The data set covers 10 films with (001) faces. For each of them the table gives the electron affinity, band gap and ionisation energy, calculated with PBE in CP2K 2026.2.

| crystal | crystal structure | film | electron affinity (eV) | band gap (eV) | ionisation energy (eV) |
|---|---|---|---|---|---|
| PdTe2(001) | Pa-3 | 6.8 Å | 4.708 | 0.2 | 4.9 |
| GeO2(001) | rutile | 8.7 Å | 6.780 | 0.3 | 7.1 |
| Sn(001) | diamond | 10.0 Å, H-capped | 4.411 | 0.5 | 4.9 |
| GeSnO4(001) | P2_1/c | 7.7 Å | 6.019 | 1.1 | 7.2 |
| TiO2(001) | Pbcn | 9.9 Å | 4.460 | 2.5 | 6.9 |
| ScInO3(001) | C2/m | 13.3 Å | 3.943 | 2.5 | 6.5 |
| ZrHfO4(001) | P2_1 | 10.6 Å | 1.546 | 3.0 | 4.6 |
| PbCO3(001) | Pnma | 4.3 Å | 2.426 | 3.3 | 5.7 |
| NaH(001) | rock salt | 7.2 Å | 0.823 | 3.4 | 4.2 |
| HfO2(001) | P2_1/c | 10.3 Å | 3.262 | 3.9 | 7.1 |

The band gap ranges from 0.2 eV for PdTe2(001) up to 3.9 eV for HfO2(001). Most crystals with a larger electron affinity come out with a smaller band gap. Compare HfO2(001) with ZrHfO4(001). With 3.262 eV against 1.546 eV, HfO2(001) has a larger electron affinity, yet its band gap of 3.9 eV is larger than the 3.0 eV of ZrHfO4(001).